# Sheets that contain sulfur: ionisation energy, layer spacing, band gap and electron affinity

Below are ionisation energy, layer spacing, band gap and electron affinity for 6 sheets that contain sulfur. All values come from r2SCAN+rVV10 calculations run in the unnamed plane-wave code.

| crystal | form | ionisation energy (eV) | layer spacing (Å) | band gap (eV) | electron affinity (eV) |
|---|---|---|---|---|---|
| ZrSnS4 | 3 layers | 6.91 | 5.93 | 0.501 | 6.41 |
| Nb2S5 | 2 layers | 6.89 | 5.95 | 1.009 | 5.88 |
| MnPS3 | 2 layers | 5.70 | 6.51 | 0.802 | 4.90 |
| Pt2Sn3S10 | 2 layers | 6.60 | 5.83 | 1.736 | 4.87 |
| Bi4Sb2Te8S | 2 layers | 5.19 | 10.41 | 0.697 | 4.50 |
| WS2 | parallel, S over S | 5.73 | 6.85 | 1.750 | 3.98 |

Crystals with higher ionisation energies mostly have larger electron affinities as well. Pt2Sn3S10 and MnPS3 go against this. Pt2Sn3S10 has the higher ionisation energy (6.60 eV against 5.70 eV), yet its electron affinity, 4.87 eV, is smaller than that of MnPS3, 4.90 eV. ZrSnS4 has the largest electron affinity in the table (6.41 eV), and WS2 has the smallest electron affinity (3.98 eV).